This table brings together 10 films with (11-20) faces and reports their density of states near the Fermi level, mean nearest-neighbour distance and band gap, which we compute with PBEsol in VASP.

```
crystal	crystal structure	film	DOS within 0.2 eV of the Fermi level (states/eV per atom)	mean nearest-neighbour distance (Å)	band gap (eV)
NbWMo(11-20)	P3m1	4.5 Å	1.14	2.5734	0.0
MgZr(11-20)	R-3m	7.6 Å	1.13	2.9307	0.0
FePt(11-20)	R-3m	5.4 Å	0.96	2.5252	0.0
La2CCl(11-20)	R-3m	3.8 Å	0.95	2.4960	0.0
HfSn(11-20)	R-3m	11.2 Å	0.86	2.9780	0.0
AlNiCu2(11-20)	R-3m	5.2 Å	0.75	2.4067	0.0
Y2ZrB6(11-20)	–	10 Å, Zr at the surface	0.60	2.0411	0.0
TaSnS2(11-20)	P6_3/mmc	8.2 Å	0.37	2.5010	0.0
WSiC2(11-20)	P3m1	7.7 Å	0.35	1.8886	0.0
NbSi3C4(11-20)	R3m	4.7 Å	0.23	1.8499	0.0
```

As a rule, the crystals with the higher density of states near the Fermi level also show the larger mean nearest-neighbour distance. Compare NbWMo(11-20) with HfSn(11-20): the density of states near the Fermi level of NbWMo(11-20), 1.14 states/eV per atom, exceeds that of HfSn(11-20), 0.86 states/eV per atom, yet the mean nearest-neighbour distance of NbWMo(11-20), 2.5734 Å, is smaller than the 2.9780 Å of HfSn(11-20).

A further exception involves AlNiCu2(11-20) and TaSnS2(11-20). The density of states near the Fermi level of AlNiCu2(11-20) is higher than that of TaSnS2(11-20) (0.75 states/eV per atom versus 0.37 states/eV per atom), but the mean nearest-neighbour distance of AlNiCu2(11-20), at 2.4067 Å, is smaller than the 2.5010 Å of TaSnS2(11-20). The mean nearest-neighbour distance ranges from 1.8499 Å for NbSi3C4(11-20) to 2.9780 Å for HfSn(11-20).